# A survey of mean nearest-neighbour distance, elastic constant C13 and bulk modulus in crystals that contain tantalum

Here we compare 11 crystals that contain tantalum in terms of their mean nearest-neighbour distance, elastic constant C13 and bulk modulus. The values were computed with PET-OMat-S, using UPET. The mean atomic mass is included for reference. It comes from the formula, not from the calculations.

| crystal | structure | mean nearest-neighbour distance (Å) | C13 (GPa) | bulk modulus (GPa) | mean atomic mass (u) |
|---|---|---|---|---|---|
| TaNb2VN4 | R3m | 2.1444 | 205 | 255 | 59.22 |
| TaWB4 | P-6m2 | 1.9472 | 195 | 295 | 68.00 |
| TaNbMoC2 | R3m | 2.1609 | 188 | 265 | 78.77 |
| Ta3Co3RuGe | R3 | 2.5530 | 169 | 196 | 111.67 |
| TaCuRhRu | P4mm | 2.6425 | 152 | 216 | 112.12 |
| TaCo6W | P-6m2 | 2.5000 | 136 | 243 | 89.80 |
| Ti2Ta2VN5 | P-6m2 | 2.1521 | 130 | 294 | 57.86 |
| TiTa2NbCo8 | P3m1 | 2.4833 | 119 | 200 | 81.18 |
| TaNbGe | I4/mmm | 2.6768 | 116 | 167 | 115.50 |
| ScTaPd2Pb2 | R3m | 2.7343 | 75 | 107 | 142.19 |
| ScTaInC | P-6m2 | 2.4398 | 54 | 116 | 88.18 |

As a rule, crystals with a higher elastic constant C13 also tend to have a higher bulk modulus, though the tendency is not strict. One exception is Ta3Co3RuGe: its elastic constant C13 of 169 GPa is higher than that of Ti2Ta2VN5 (130 GPa), but its bulk modulus, 196 GPa, is lower than the 294 GPa of Ti2Ta2VN5. Of the crystals in the table, TaNb2VN4 has the highest elastic constant C13, at 205 GPa, and ScTaInC the lowest, at 54 GPa.